Calculated band gaps of crystals that contain scandium

The band gaps of 6 crystals that contain scandium were computed with vdW-DF-cx in SIESTA 5.4.2. The table collects the results. All structures were first relaxed with LDA. The mean atomic mass needs no calculation. It follows from the formula.

```
crystal   structure  band gap (eV)  mean atomic mass (u)
ScInO3          R3c           3.01                  41.6
LaYSc2O6         Cm           3.23                  41.4
Sc3GaO6         R-3           4.25                  30.1
Sc3GaO6          R3           4.42                  30.1
ScAlN2          R3m           2.99                  25.0
ScAl5N6          R3           3.83                  22.0
```

Of all entries, Sc3GaO6 (R3) has the largest band gap (4.42 eV). ScAlN2 has the smallest (2.99 eV). No clear relation between the mean atomic mass and the band gap is apparent in these data.